### The minimum direct gap and density of crystals that contain sulfur from calculation

The table below collects the minimum direct gap and density of 14 crystals that contain sulfur, all of which were calculated at the PBE level with Quantum ESPRESSO 7.5.

```
crystal     structure  minimum direct gap (eV)  density (g/cm³)
MgCu2SnS4         I-4                    0.265              3.9
Cs2Zn3SN2      P6/mmm                    0.283              3.5
Pb4Se3S         Pm-3m                    0.328              7.8
Cd3Te2S         I-4m2                    0.464              5.3
GePb2SeS2        P3m1                    0.502              6.7
Cd3Se2S         I-4m2                    0.624              5.1
MgCdTeS           R3m                    0.745              4.2
BeBi3PS4        P-43m                    0.767              5.9
Mg3Cd3Se5S       P3m1                    1.099              4.2
ZnS         NiAs type                    1.535              4.8
SrCuBiS3         Cmcm                    1.541              5.5
LaSO             Cmce                    1.986              5.2
Zn2Be2SeS3       P3m1                    2.062              3.7
NaLiSO4          P6_3                    4.965              2.2
```

NaLiSO4 has the lowest density in the table, 2.2 g/cm³, whereas that of Pb4Se3S, 7.8 g/cm³, is the highest. Knowing the density of a crystal in this set says little about its minimum direct gap, since the two vary without any evident pattern.